Band gap and effective electron mass in crystals that contain silicon

Calculations with PBEsol in CP2K gave the band gap and effective electron mass of 13 crystals that contain silicon. The table shows the results. All structures were first relaxed with PBE. The calculations here used those structures. The mean atomic mass is not a calculated result. It follows from the formula.

```
crystal	band gap (eV)	electron mass (mₑ)	mean atomic mass (u)
Ti2SiSnO8 (I-4m2)	2.24	1.149	30.88
ScAlSi2O7 (C2)	4.47	1.386	21.83
HfSi4GeN8 (Pm)	2.59	0.650	33.97
YScSi2O7 (C2)	4.54	1.944	27.46
Si2GeO6 (C222)	4.33	0.531	24.98
ZrSiGeO6 (P2)	4.39	0.780	31.99
Si7GeC8 (R3m)	1.32	0.440	22.83
SnSiO4 (C2)	2.54	0.653	35.13
TiSiO4 (C2)	3.54	2.123	23.32
CaNiSi2O6 (C2/c)	1.51	3.145	25.09
CdNiSi2O6 (C2/c)	1.50	2.860	32.33
Si2GeO6 (C2)	4.45	0.538	24.98
HfSiGeO6 (P2)	4.28	0.661	41.69
```

In this table, the effective electron mass of CaNiSi2O6 is the largest, at 3.145 mₑ. That of Si7GeC8 is the smallest, at 0.440 mₑ. Knowing the effective electron mass of a crystal here says little about its band gap.

Calculations of this kind cannot tell whether each crystal can be made. Some of them are known only on paper.